## Results for crystals that contain iodine: volume per atom and density

We calculated the volume per atom and density of 13 crystals that contain iodine with PBE, using VASP, and collect the results here. Note that the mean atomic mass comes from the formula alone, not from the calculations.

| crystal | volume per atom (Å³) | density (g/cm³) | mean atomic mass (u) |
|---|---|---|---|
| B3I (Cu3Au type) | 13.5 | 4.91 | 39.83 |
| BI (P6/mmm) | 22.4 | 5.11 | 68.86 |
| Ca2I (R3m) | 37.8 | 3.03 | 69.02 |
| MgI (zinc blende) | 47.8 | 2.63 | 75.60 |
| Ni3I (Cu3Au type) | 13.8 | 9.08 | 75.74 |
| Ge3I (Fm-3m) | 23.4 | 6.13 | 86.20 |
| CuGe3Sb2I (P-4m2) | 40.8 | 3.79 | 93.12 |
| Nd3Si2I (P-62m) | 39.7 | 4.30 | 102.63 |
| SrAgI3 (P6/mmm) | 55.1 | 3.47 | 115.24 |
| Cd2I (cubic Laves) | 29.5 | 6.59 | 117.24 |
| CdI4 (Pm-3m) | 48.3 | 4.27 | 124.00 |
| CsI (zinc blende) | 83.5 | 2.58 | 129.91 |
| OsI (CsCl type) | 19.6 | 13.41 | 158.56 |

In this table, OsI has the highest density, at 13.41 g/cm³, and CsI the lowest, at 2.58 g/cm³. In general, crystals with a larger volume per atom have a lower density, although the relation is only approximate.

Compare Cd2I and B3I. The volume per atom is larger for Cd2I (29.5 Å³ against 13.5 Å³), but the density of Cd2I is higher (6.59 g/cm³ against 4.91 g/cm³), contrary to the trend. The higher density of Cd2I comes from the mass of its atoms. Their average is 117.24 u, against 39.83 u for B3I, which more than makes up for the larger volume per atom of Cd2I.